Maximum shift of a host atom, outward shift of the neighbours and defect formation energy for hafnium vacancies

9 hafnium vacancies, each with its maximum shift of a host atom, outward shift of the neighbours and defect formation energy. The numbers come from my PET-MAD-S 1.6 calculations in UPET.

| crystal | crystal structure | defect | max. shift of a host atom (Å) | mean outward shift of neighbours (Å) | defect formation energy (eV) |
|---|---|---|---|---|---|
| Hf2TiAlC4 | Pmmm | Hf vacancy, cell of 31 atoms | 0.07 | 0.04 | 9.86 |
| Hf5NbC6 | P-3m1 | Hf vacancy (site 3 of 3), cell of 47 atoms | 0.10 | 0.06 | 8.20 |
| HfTaC2 | P-6m2 | Hf vacancy, cell of 31 atoms | 0.11 | 0.02 | 6.60 |
| HfPtSi | Pnma | Hf vacancy, cell of 23 atoms | 0.12 | −0.03 | 3.49 |
| Zr3HfN4 | Imm2 | Hf vacancy, cell of 31 atoms | 0.13 | 0.12 | 4.50 |
| Hf2Ta3C5 | Immm | Hf vacancy, cell of 29 atoms | 0.13 | 0.04 | 6.42 |
| Zr2HfCN2 | P3m1 | Hf vacancy, cell of 23 atoms | 0.14 | 0.11 | 5.26 |
| HfTiSi4 | F222 | Hf vacancy, cell of 35 atoms | 0.23 | −0.10 | 3.88 |
| HfSnTe4 | Imma | Hf vacancy, cell of 23 atoms | 1.89 | −0.09 | 4.00 |

The maximum shift of a host atom ranges from 0.07 Å for the Hf vacancy in Hf2TiAlC4 to 1.89 Å for the Hf vacancy in HfSnTe4. Crystals with a larger maximum shift of a host atom mostly have a lower defect formation energy. One exception: the Hf vacancy in Zr2HfCN2 has a larger maximum shift of a host atom than the Hf vacancy in HfPtSi, 0.14 Å against 0.12 Å, but its defect formation energy is higher, 5.26 eV against 3.49 eV.